Results for crystals of space group Fm-3m that contain palladium, density of states near the Fermi level and lattice parameter a

Calculated density of states near the Fermi level and lattice parameter a are given for 7 crystals of space group Fm-3m that contain palladium. The calculations were done with r2SCAN in the unnamed plane-wave code. No calculation gives the mean atomic mass. It is read from the formula.

```
crystal  DOS within 0.2 eV of the Fermi level (states/eV per atom)  mean atomic mass (u)  a (Å)
AlPd7                                                        1.269                 96.49   7.78
Ni7Pd                                                        1.191                 64.66   7.10
MnFePd6                                                      0.614                 93.66   7.76
Ni3Pd                                                        1.026                 70.62   5.74
TiPd7                                                        1.002                 99.10   7.81
InPd6Sn                                                      0.587                109.01   8.00
Au7Pd                                                        0.272                185.65   8.19
```

On the whole, the mean atomic mass is higher in crystals whose lattice parameter a is larger. The trend is not without exceptions. Against this tendency, the mean atomic mass of Ni7Pd (64.66 u) is lower than that of Ni3Pd (70.62 u), although Ni7Pd has a larger lattice parameter a (7.10 Å against 5.74 Å). Of all entries, the lattice parameter a of Au7Pd is largest (8.19 Å). That of Ni3Pd is smallest (5.74 Å).